# Data for point defects in crystals that contain selenium: calculated maximum shift of a host atom, outward shift of the neighbours and defect formation energy

The following data cover 7 point defects in crystals that contain selenium. For each, the table gives the maximum shift of a host atom, outward shift of the neighbours and defect formation energy, calculated with PBE+D3(BJ) in GPAW.

| crystal | crystal structure | defect | max. shift of a host atom (Å) | mean outward shift of neighbours (Å) | defect formation energy (eV) |
|---|---|---|---|---|---|
| GaIn3Se3S | P3m1 | Ga-on-Se antisite (site 1 of 3), cell of 32 atoms | 0.154 | -0.2 | 2.74 |
| InSe | P-6m2 | In-on-Se antisite (site 1 of 2), −2% biaxial strain in the (0001) plane, cell of 32 atoms | 0.127 | -0.1 | 1.55 |
| TiSnSe4 | P-3m1 | Sn vacancy, cell of 23 atoms | 0.095 | -0.1 | 3.98 |
| WMoSe4 | P-6m2 | Se vacancy (next to 3 W), cell of 23 atoms | 0.096 | -0.1 | 3.23 |
| W4Se3S5 | P3m1 | Se vacancy (site 2 of 3), cell of 35 atoms | 0.067 | -0.1 | 2.83 |
| WSeS | P-6m2 | W vacancy (next to 6 S), cell of 23 atoms | 0.077 | 0.0 | 6.31 |
| Mo2SeS3 | P-3m1 | Se-on-S antisite (site 2 of 3), cell of 36 atoms | 0.043 | 0.0 | 0.49 |

The largest maximum shift of a host atom in the table belongs to the Ga-on-Se antisite in GaIn3Se3S (0.154 Å). The smallest maximum shift of a host atom belongs to the Se-on-S antisite in Mo2SeS3 (0.043 Å). As a rule, crystals with a larger maximum shift of a host atom have a smaller outward shift of the neighbours, though the tendency is not strict. Compare the W vacancy in WSeS with the Se vacancy in W4Se3S5: the maximum shift of a host atom of the W vacancy in WSeS is larger (0.077 Å against 0.067 Å), while its outward shift of the neighbours is larger (0.0 Å against -0.1 Å). This runs against the tendency.

All defects considered here carry no charge. Their energies refer to atoms exchanged with the pure elements.